**Calculated effective electron mass, volume per atom, effective hole mass and density across crystals of three elements**

Calculations with LAK in VASP supplied the effective electron mass, volume per atom, effective hole mass and density shown here for 9 crystals of three elements.

| crystal | structure | electron mass (mₑ) | volume per atom (Å³) | hole mass (mₑ) | density (g/cm³) |
|---|---|---|---|---|---|
| SrHfSe3 | cubic perovskite | 0.25 | 28.676 | 0.53 | 5.8 |
| CsPt2Te3 | R-3m | 0.28 | 35.200 | 0.84 | 7.1 |
| Sr4SeS3 | Pm-3m | 0.43 | 28.963 | 0.57 | 3.8 |
| CsLuSe2 | R-3m | 0.45 | 32.278 | 0.48 | 6.0 |
| LuYF6 | P2/m | 0.54 | 14.130 | 2.98 | 5.6 |
| PbSO3 | P2_1/m | 0.69 | 14.955 | 3.10 | 6.4 |
| YScO3 | P3m1 | 1.01 | 12.697 | 0.97 | 4.8 |
| Li3SbS4 | I-43m | 1.35 | 20.926 | 0.85 | 2.7 |
| LuTaO4 | P2/c | 2.23 | 12.237 | 2.26 | 9.5 |

- Effective electron mass and volume per atom tend to move in opposite directions here: where the effective electron mass is larger, the volume per atom is usually smaller.
- Consider CsLuSe2 and SrHfSe3. Although the effective electron mass of CsLuSe2 is larger (0.45 mₑ against 0.25 mₑ), its volume per atom is larger: 32.278 Å³ against 28.676 Å³.
- Of the entries, 3 contain oxygen. Their mean volume per atom is 13.296 Å³, against 26.695 Å³ for the remainder.